The table below gives the Debye temperature, Poisson's ratio and mean nearest-neighbour distance for 12 crystals that contain sulfur. All values were obtained from SevenNet-l3i5 calculations carried out in SevenNet.

| crystal | elastic Debye temperature (K) | Poisson's ratio | mean nearest-neighbour distance (Å) |
|---|---|---|---|
| SnPb3Te3S (P4/mmm) | 173 | 0.276 | 3.106 |
| Pb2SeS (C2/m) | 188 | 0.298 | 3.035 |
| Sn3PbSeS3 (Imma) | 220 | 0.314 | 2.948 |
| MgSnPb4S6 (P2/m) | 225 | 0.302 | 2.836 |
| Rb4MoS4 (P-43m) | 106 | 0.329 | 2.797 |
| K2TaNbS6 (P4/mmm) | 334 | 0.315 | 2.632 |
| Zn3TeSeS (P3m1) | 222 | 0.344 | 2.466 |
| AlInS3 (P6_3/mmc) | 331 | 0.343 | 2.445 |
| Zr2S3O (Pmc2_1) | 418 | 0.308 | 2.407 |
| In2Cu2SeS3 (C2) | 241 | 0.352 | 2.383 |
| VCr4CuS8 (F-43m) | 382 | 0.329 | 2.317 |
| Ti2SO3 (Amm2) | 575 | 0.307 | 2.008 |

Values of the mean nearest-neighbour distance span the interval between 2.008 Å, found for Ti2SO3, and 3.106 Å, found for SnPb3Te3S. A larger mean nearest-neighbour distance is, for most of the crystals, accompanied by a lower Debye temperature. This trend is not without exceptions. Pb2SeS has a larger mean nearest-neighbour distance than Rb4MoS4 (3.035 Å against 2.797 Å), yet its Debye temperature is higher (188 K against 106 K).